Below are 11 crystals of space group Immm that contain nitrogen with their lattice parameter a, density and lattice parameter b, each calculated with PET-OMat-S+D3(BJ) using UPET 0.3.1.

```
crystal    a (Å)  density (g/cm³)   b (Å)
Sc2AlN3   3.0587              4.3  4.4239
Sc4AlN5   3.1029              4.3  4.4442
Sc2GaN3   3.1176              5.2  4.4771
Sc4InN5   3.2002              5.3  4.5205
Al2GaN3   2.9015              5.3  4.1060
Sc2InN3   3.2240              5.8  4.5493
Al2InN3   2.9938              6.0  4.3280
Sc3In2N5  3.2302              6.1  4.5670
Y2InN3    3.4148              6.7  4.8464
GaIn2N3   3.1959              8.0  4.5755
Lu2In3N5  3.3236              9.8  4.7209
```

Crystals with a larger lattice parameter b mostly have a larger lattice parameter a. Compare GaIn2N3 and Sc2InN3: the lattice parameter b is 4.5755 Å against 4.5493 Å, the lattice parameter a 3.1959 Å against 3.2240 Å, so GaIn2N3 combines a larger lattice parameter b with a lattice parameter a that is smaller. The lattice parameter a averages 3.0142 Å over the 4 crystals that contain aluminium and 3.2438 Å over all others.